The lattice parameter a and density shown here for 8 crystals of space group I-42m that contain oxygen come from SevenNet-l3i5+D3(BJ) calculations run in SevenNet 0.13.0.

<table>
<tr><th>crystal</th><th>a (Å)</th><th>density (g/cm³)</th></tr>
<tr><td>Rb3TaO8</td><td>7.11</td><td>4.61</td></tr>
<tr><td>InAgSi2O6</td><td>5.01</td><td>6.78</td></tr>
<tr><td>CaHf2PbO6</td><td>5.68</td><td>8.69</td></tr>
<tr><td>ZrHf3O8</td><td>5.07</td><td>9.36</td></tr>
<tr><td>SrTi2PbO6</td><td>5.54</td><td>6.67</td></tr>
<tr><td>K3TaO8</td><td>6.82</td><td>3.85</td></tr>
<tr><td>CaTi2PbO6</td><td>5.45</td><td>6.21</td></tr>
<tr><td>Cs3TaO8</td><td>7.45</td><td>5.06</td></tr>
</table>

Crystals with a higher density tend to have a smaller lattice parameter a. Not every pair fits. The density of CaHf2PbO6 is higher than that of CaTi2PbO6 (8.69 g/cm³ against 6.21 g/cm³), and still the lattice parameter a of CaHf2PbO6 is larger (5.68 Å against 5.45 Å). A further case is Cs3TaO8 compared with K3TaO8. With 5.06 g/cm³ against 3.85 g/cm³, the density of Cs3TaO8 is higher, yet its lattice parameter a is larger: 7.45 Å for Cs3TaO8 and 6.82 Å for K3TaO8. Here the lattice parameter a rises steadily as one element moves down its group: K3TaO8 6.82 Å, Rb3TaO8 7.11 Å, Cs3TaO8 7.45 Å. The largest lattice parameter a in the table belongs to Cs3TaO8, at 7.45 Å, and the smallest lattice parameter a belongs to InAgSi2O6, at 5.01 Å.